Calculated Debye temperature, elastic constant C12, volume per atom and Poisson's ratio of crystals of two elements

The following table gives Debye temperature, elastic constant C12, volume per atom and Poisson's ratio for 18 crystals of two elements. The values were obtained with PET-OMAD-S, as implemented in UPET.

| crystal | structure | elastic Debye temperature (K) | C12 (GPa) | volume per atom (Å³) | Poisson's ratio |
|---|---|---|---|---|---|
| K3As | P6_3/mmc | 173.27 | 12 | 36.485 | 0.289 |
| MgTe | rock salt | 281.04 | 27 | 25.719 | 0.255 |
| Ge7Pb3 | R3m | 189.30 | 35 | 28.075 | 0.315 |
| MgZn2 | cubic Laves | 335.10 | 50 | 15.882 | 0.279 |
| Si5C | P3m1 | 620.05 | 53 | 16.507 | 0.264 |
| HgS | wurtzite | 151.40 | 53 | 25.317 | 0.394 |
| PbF2 | fluorite | 202.07 | 54 | 17.107 | 0.371 |
| BeS | wurtzite | 700.17 | 54 | 14.199 | 0.219 |
| Cd2Si | antifluorite | 184.06 | 55 | 21.468 | 0.391 |
| Hf3Ge | Pm-3n | 243.98 | 58 | 19.436 | 0.303 |
| Ga4Ag3 | I4/mmm | 121.13 | 61 | 16.996 | 0.454 |
| HfC | rock salt | 502.74 | 84 | 12.249 | 0.215 |
| TaP | rock salt | 319.65 | 92 | 15.783 | 0.352 |
| LaNi2 | cubic Laves | 236.82 | 97 | 15.774 | 0.383 |
| MgW2 | cubic Laves | 334.91 | 133 | 17.684 | 0.294 |
| CuAu3 | Cu3Au type | 190.02 | 139 | 15.634 | 0.397 |
| Si3N4 | P6_3/m | 884.78 | 187 | 10.490 | 0.302 |
| WAs | I4_1md | 311.00 | 204 | 15.980 | 0.344 |

As a tendency, the volume per atom is smaller for the crystals with a higher elastic constant C12. The tendency fails for MgW2 and BeS. Although MgW2 has the higher elastic constant C12, 133 GPa against 54 GPa, its volume per atom of 17.684 Å³ is larger than the 14.199 Å³ of BeS. Hf3Ge is also an exception: its elastic constant C12 is higher than that of MgZn2 (58 GPa against 50 GPa), yet its volume per atom is larger (19.436 Å³ against 15.882 Å³). Of the crystals listed, WAs has the highest elastic constant C12 (204 GPa) and K3As the lowest (12 GPa). HgS and BeS have almost the same elastic constant C12 (53 GPa and 54 GPa) but clearly different volume per atom (25.317 Å³ and 14.199 Å³).